For 13 crystals that contain zinc, the table gives the Fermi velocities as calculated with PBE. The calculations were run in Quantum ESPRESSO 7.5. The structures used here come from an earlier relaxation with PBEsol, not with the method used for these values. The mean atomic mass in the table is not a result of the calculations. It follows directly from the formula.

| crystal | structure | mean atomic mass (u) | mean Fermi velocity (×10⁵ m/s) |
|---|---|---|---|
| Hf3Zn | Pmm2 | 150 | 2.13 |
| ZnCo2Ge | Heusler | 64 | 2.56 |
| HfTaZnRe | F-43m | 153 | 2.98 |
| Ta3Zn | Pmm2 | 152 | 3.00 |
| ZnCoTe2 | R3m | 95 | 3.54 |
| TiZnPd2 | Heusler | 82 | 3.62 |
| ZnNiTe2 | R3m | 95 | 4.56 |
| Zn2AsI | P-6m2 | 83 | 5.83 |
| ZnNi2Cu | Heusler | 62 | 6.03 |
| ZnNiTe2 | P-3m1 | 95 | 6.04 |
| Zn2SbI | P-6m2 | 95 | 6.87 |
| ZnAu3 | Cu3Au type | 164 | 9.89 |
| ZnCu2 | I4/mmm | 64 | 10.41 |

In this table, the mean atomic mass and the Fermi velocity are not related in any clear way.